Films with (100) faces: density of states near the Fermi level and surface energy

Calculations with r2SCAN in GPAW supply the density of states near the Fermi level and surface energy of 10 films with (100) faces, and these values make up the table below.

\begin{tabular}{lrrrr}
\hline
crystal & crystal structure & film & DOS within 0.2 eV of the Fermi level (states/eV per atom) & surface energy (J/m²) \\
\hline
CaN2(100) & I4/mmm & 8.9 Å & 0.571 & 0.728 \\
CoP(100) & Pnma & 12.5 Å & 0.474 & 2.110 \\
W2MoSi6(100) & C2/m & 7.8 Å & 0.474 & 2.529 \\
Hf3Si2(100) & P4/mbm & 10.5 Å & 0.754 & 2.493 \\
Al4RuMo(100) & Cmmm & 9.0 Å & 0.822 & 1.639 \\
MgAlB4(100) & Immm & 9.1 Å & 0.162 & 2.658 \\
NiPdGe2(100) & Pmn2\_1 & 7.0 Å & 0.452 & 1.357 \\
V3B2(100) & P4/mbm & 11.4 Å & 0.557 & 4.088 \\
SiC(100) & Pmma & 7.5 Å & 0.238 & 1.804 \\
TiNbO4(100) & Cmmm & 9.9 Å & 0.379 & 0.992 \\
\hline
\end{tabular}

No clear tendency links the surface energy with the density of states near the Fermi level in this set of crystals. A comparison of W2MoSi6(100) and Hf3Si2(100) is instructive. Their surface energies nearly coincide, at 2.529 J/m² and 2.493 J/m², while their densities of states near the Fermi level are 0.474 states/eV per atom and 0.754 states/eV per atom. The highest density of states near the Fermi level in the table belongs to Al4RuMo(100) (0.822 states/eV per atom), the lowest to MgAlB4(100) (0.162 states/eV per atom).